# Crystals that contain manganese compared by net spin moments per atom

The values of net spin moments per atom in this table are calculated, not measured. They come from r2SCAN+rVV10 runs in the unnamed plane-wave code for 12 crystals that contain manganese. PBEsol was used for the preceding structure relaxation. The mean atomic mass is given for reference. It follows from the formula alone.

```
crystal,structure,mean atomic mass (u),net moment per atom (μB)
MnHg2S3,I-4m2,92.0,0.000
MnSe2,Pa-3,71.0,0.987
MnCd2S3,I-4m2,62.7,0.000
MnCoNi6,Amm2,58.3,1.197
MnFe2Co4Ni5,Pmmm,58.0,1.586
MnFeNi6,Cmmm,57.9,1.348
Lu2Mn2O7,Fd-3m,52.0,0.545
MgMnGe,P4/nmm,50.6,0.859
MnSnO3,R3c,44.3,0.000
Mn2Sb2O7,Fd-3m,42.3,0.545
NbVMn2O7,Cm,33.2,0.909
Li2MnCl4,Cmmm,30.1,0.714
```

The mean net spin moment per atom is 1.377 μB for the 3 crystals that contain nickel. It is 0.507 μB for the remaining ones. These data show no clear trend of net spin moment per atom with mean atomic mass.